This table summarizes calculated values of minimum direct gap, Debye temperature, elastic constant C12 and elastic constant C11 for 15 crystals of space group Fm-3m that contain oxygen. Each value comes from PBEsol, as implemented in VASP.

| crystal | minimum direct gap (eV) | elastic Debye temperature (K) | C12 (GPa) | C11 (GPa) |
|---|---|---|---|---|
| RbLiTa2O6 | 2.1 | 583.97 | 81 | 454.35 |
| LaLuAl2O6 | 3.2 | 663.59 | 128 | 384.93 |
| LaYAl2O6 | 3.0 | 737.53 | 127 | 381.92 |
| BaCaHf2O6 | 3.6 | 515.40 | 81 | 367.89 |
| K2TaVO6 | 0.7 | 644.28 | 119 | 348.36 |
| SrTi2PbO6 | 1.9 | 576.38 | 116 | 330.80 |
| SrCaSn2O6 | 1.5 | 553.28 | 82 | 313.49 |
| Ba2YNbO6 | 3.0 | 491.30 | 73 | 299.42 |
| Ba2ZrSnO6 | 4.2 | 513.42 | 89 | 299.35 |
| BaCaSn2O6 | 1.1 | 533.09 | 84 | 298.41 |
| Sr2HfPbO6 | 2.6 | 428.37 | 80 | 290.51 |
| Ca2MgSO6 | 2.9 | 788.57 | 97 | 288.80 |
| Ba2YBiO6 | 2.3 | 423.44 | 63 | 255.54 |
| Ba2CaWO6 | 2.8 | 427.78 | 62 | 250.66 |
| Ba2CaTeO6 | 3.3 | 458.94 | 60 | 228.39 |

There is no evident connection here between the Debye temperature and the minimum direct gap. In terms of minimum direct gap, the table spans from K2TaVO6, at 0.7 eV, up to Ba2ZrSnO6, at 4.2 eV.